## Poisson's ratio, volume per atom, density and longitudinal speed of sound for a set of crystals that contain barium

We calculated the Poisson's ratio, volume per atom, density and longitudinal speed of sound of 15 crystals that contain barium with rigid-ion Morse, using LAMMPS 22 Jul 2025. The results are collected in the table.

| crystal | structure | Poisson's ratio | volume per atom (Å³) | density (g/cm³) | longitudinal speed of sound (km/s) |
|---|---|---|---|---|---|
| BaCaTi2O6 | Fm-3m | 0.26 | 12.2 | 5.0 | 7.7 |
| BaSrZr2O6 | Pmma | 0.26 | 14.5 | 5.7 | 7.4 |
| BaSrZrTiO6 | Pmmm | 0.27 | 13.5 | 5.7 | 7.3 |
| Ba2CaTi3O9 | Cmmm | 0.27 | 12.4 | 5.4 | 7.3 |
| BaSr2Ti2SnO9 | P3m1 | 0.26 | 12.7 | 5.8 | 7.0 |
| BaSrZrSnO6 | P4_2/mmc | 0.26 | 14.2 | 6.2 | 6.9 |
| Ba2ZrTiO6 | Fm-3m | 0.28 | 13.7 | 6.2 | 6.8 |
| Ba3Zr2SnO9 | P-3m1 | 0.26 | 14.5 | 6.5 | 6.8 |
| Ba4TiSn3O12 | Im-3m | 0.26 | 13.7 | 6.9 | 6.3 |
| Ba3SrZr2O8 | Amm2 | 0.29 | 16.8 | 5.7 | 5.7 |
| Ba2Sr2CaO5 | Cm | 0.27 | 17.8 | 5.3 | 4.8 |
| BaSr5O6 | P-62m | 0.28 | 17.8 | 5.2 | 4.7 |
| BaSrO2 | P-6m2 | 0.29 | 18.9 | 5.6 | 4.3 |
| Ba4Si3GeO12 | P1 | 0.28 | 16.8 | 4.4 | 3.8 |
| Ba4SiGe3O12 | P1 | 0.28 | 17.3 | 4.7 | 3.5 |

No crystal in the table exceeds the longitudinal speed of sound of BaCaTi2O6, which is 7.7 km/s, and none falls below that of Ba4SiGe3O12, which is 3.5 km/s. If one sorts the crystals by longitudinal speed of sound, the volume per atom mostly moves the other way: a higher longitudinal speed of sound tends to come with a smaller volume per atom.

The tendency does not hold for BaSrZr2O6 and BaSr2Ti2SnO9. With 7.4 km/s against 7.0 km/s, BaSrZr2O6 has the higher longitudinal speed of sound, but with 14.5 Å³ against 12.7 Å³, its volume per atom is larger. We also find the tendency broken for Ba2Sr2CaO5 relative to Ba4Si3GeO12. Even though the longitudinal speed of sound of Ba2Sr2CaO5 is higher (4.8 km/s, against 3.8 km/s for Ba4Si3GeO12), the computed volume per atom of Ba2Sr2CaO5, 17.8 Å³, is larger than the 16.8 Å³ obtained for Ba4Si3GeO12. The mean longitudinal speed of sound is 7.1 km/s for the 6 crystals that contain titanium and 5.3 km/s for all others.